## Table of outward shift of the neighbours, maximum atomic spin moment and maximum shift of a host atom for platinum vacancies

This table gives outward shift of the neighbours, maximum atomic spin moment and maximum shift of a host atom for 12 platinum vacancies, all values calculated with PBEsol in VASP.

```
crystal	crystal structure	defect	mean outward shift of neighbours (Å)	max. spin moment of an atom (μB)	max. shift of a host atom (Å)
PtS	P4_2/mmc	Pt vacancy, −1% biaxial strain in the (001) plane, cell of 31 atoms	-0.03	0.0	0.18
FePt	P4/mmm	Pt vacancy, cell of 31 atoms	-0.04	2.9	0.06
Fe3Ni5Pt4	Cmmm	Pt vacancy, cell of 23 atoms	-0.06	3.1	0.12
FePt3	Cu3Au type	Pt vacancy, cell of 31 atoms	-0.06	3.2	0.07
NiCuPt	half-Heusler	Pt vacancy, cell of 23 atoms	-0.77	0.8	0.77
K2PtCl4	P4/mmm	Pt vacancy, cell of 27 atoms	0.33	0.4	0.33
FeCo6Pt	P4/mmm	Pt vacancy, cell of 31 atoms	-0.08	2.6	0.12
Fe6CoPt	P4/mmm	Pt vacancy, cell of 31 atoms	-0.15	2.7	0.15
FeCo2Ni4Pt	P-4m2	Pt vacancy, cell of 31 atoms	-0.06	2.7	0.07
Cr3Pt	Pm-3n	Pt vacancy, cell of 31 atoms	-0.15	0.2	0.15
Fe3Pt	Cu3Au type	Pt vacancy, cell of 31 atoms	-0.06	2.6	0.07
K2PtCl6	Fm-3m	Pt vacancy, cell of 35 atoms	0.05	0.4	0.13
```

The maximum atomic spin moment broadly runs against the maximum shift of a host atom: crystals whose maximum shift of a host atom is larger mostly have a smaller maximum atomic spin moment. The tendency does not hold for the Pt vacancy in NiCuPt and the Pt vacancy in Cr3Pt: the maximum shift of a host atom of the Pt vacancy in NiCuPt is larger (0.77 Å against 0.15 Å), while its maximum atomic spin moment is larger (0.8 μB against 0.2 μB).